The defect formation energy and density of states near the Fermi level of point defects in crystals that contain silicon

This section records the defect formation energy and density of states near the Fermi level calculated for 10 point defects in crystals that contain silicon. All values came from PBEsol calculations carried out in VASP 6.6.1.

```
crystal	crystal structure	defect	defect formation energy (eV)	DOS within 0.4 eV of the Fermi level (states/eV per atom)
WSiC2	P3m1	C vacancy (next to 4 Si), −0.5% biaxial strain in the (0001) plane, cell of 31 atoms	2.16	0.36
LaIrSi3	I4mm	Ir-on-Si antisite (5-fold site), cell of 25 atoms	-0.06	0.35
Si2GeSnC2	P3m1	C-on-Ge antisite, cell of 24 atoms	-0.07	0.13
PdSi	Pnma	Si-on-Pd antisite, cell of 32 atoms	1.55	0.32
HfSi	Pnma	O interstitial, cell of 33 atoms	-1.90	0.32
Si3Ge2C	I-4m2	C-on-Si antisite (next to 4 Ge), cell of 30 atoms	1.15	0.14
Zr2TaCo2Si3	Cmc2_1	Ta vacancy, cell of 47 atoms	3.45	0.68
Si4Ge3C	Amm2	H interstitial, cell of 33 atoms	-1.30	0.14
Al2CuSiN4	P-6m2	Al-on-Si antisite, cell of 32 atoms	-0.07	0.23
MgCuSi	P-62m	Mg vacancy, cell of 26 atoms	1.51	0.40
```

The defect formation energy and the density of states near the Fermi level generally rose together: a higher defect formation energy mostly went with a higher density of states near the Fermi level. This tendency did not hold for the C-on-Si antisite in Si3Ge2C and the O interstitial in HfSi. Although the C-on-Si antisite in Si3Ge2C had the higher defect formation energy (1.15 eV against −1.90 eV), its density of states near the Fermi level of 0.14 states/eV per atom was lower than the 0.32 states/eV per atom of the O interstitial in HfSi. No crystal in the table exceeded the Ta vacancy in Zr2TaCo2Si3 in density of states near the Fermi level (0.68 states/eV per atom), and none fell below the C-on-Ge antisite in Si2GeSnC2 (0.13 states/eV per atom). Averaged over the 3 crystals that contain germanium, the density of states near the Fermi level was 0.14 states/eV per atom, and over the remaining ones 0.38 states/eV per atom. The defects considered here were neutral. Their energies were calculated for atoms exchanged with the pure elements.